Calculated band gap, ionisation energy and electron affinity are given for 6 sheets that contain bismuth. The calculations used WC and were run in GPAW 26.7.0. The crystal structures had been relaxed with PBEsol before these calculations.

```
crystal	band gap (eV)	ionisation energy (eV)	electron affinity (eV)
CdBiSe2Cl	0.724	5.614	4.89
MnBi2S4	0.755	5.458	4.70
CdBi2S4	1.016	6.164	5.15
ZnBi2S4	1.117	6.005	4.89
CdBiS2Cl	1.196	5.827	4.63
CdBiClO2	3.219	6.651	3.43
```

There is a tendency for the band gap to be larger in crystals whose ionisation energy is higher, with some exceptions. CdBi2S4 and CdBiS2Cl do not follow this tendency. CdBi2S4 has the higher ionisation energy (6.164 eV against 5.827 eV), but its band gap (1.016 eV) is smaller than that of CdBiS2Cl (1.196 eV).